For 6 crystals of space group P1 we now have volume per atom and net spin moment per atom outside the frozen 4f shells, calculated at the PBE+U level in VASP. They are all in the table.

```
crystal      volume per atom (Å³)  net moment per atom, without frozen 4f (μB)
BaSmMn4O7                    15.1                                         0.08
BaTmFe4O7                    14.2                                         0.08
TbErFe2O6                    12.8                                         0.00
SmV2BiO6                     12.6                                         0.00
NdFe3Co4O12                  10.6                                         0.05
Li3TmV4O12                   10.0                                         0.10
```

The volume per atom runs from 10.0 Å³ for Li3TmV4O12 up to 15.1 Å³ for BaSmMn4O7. In this table, net spin moment per atom outside the frozen 4f shells and volume per atom don't show any clear relation.